Computed shear modulus, Poisson's ratio, minimum optical phonon frequency and formation energy: crystals of space group P3m1

We calculated the shear modulus, Poisson's ratio, minimum optical phonon frequency and formation energy for 14 crystals of space group P3m1 and collected the results in the table below. The method was PET-OMAD-S, and the program was UPET 0.3.1.

```
crystal     shear modulus (GPa)  Poisson's ratio  min. optical phonon at Γ (cm⁻¹)  formation energy (eV/atom)
SrAlSnH                    28.9            0.220                           109.47                     -0.4817
Hf5TaCN5                  150.2            0.259                            70.34                     -1.6728
Al6Cu3Ir                   64.6            0.266                            78.70                     -0.3816
HfNb2CN2                  142.2            0.272                           112.32                     -1.2149
Al2Ga3InP6                 39.4            0.281                            40.76                     -0.4031
Al4SbAs3                   31.3            0.283                            46.02                     -0.3250
Al2GaPN2                   64.6            0.289                           126.83                     -0.6398
AlGa5Bi6                   17.6            0.301                            18.51                      0.0709
AlIn2N3                    60.4            0.320                            69.24                     -0.4117
Ga3InAsN3                  47.6            0.322                            60.65                     -0.1696
MgHg3Te2S2                 13.5            0.368                            15.95                     -0.4125
GaInSbP3                   14.4            0.375                            54.96                      0.0516
Mg3Cd3Se5S                 13.4            0.376                            22.38                     -0.9043
TaGe2Sn                     6.3            0.445                            21.10                      0.6002
```

As a rule, a higher shear modulus went along with a higher minimum optical phonon frequency in this table. The rule was a tendency, and it had exceptions. Not all crystals followed this. Compared with SrAlSnH, AlIn2N3 had a higher shear modulus, 60.4 GPa against 28.9 GPa, and still a lower minimum optical phonon frequency, 69.24 cm⁻¹ against 109.47 cm⁻¹.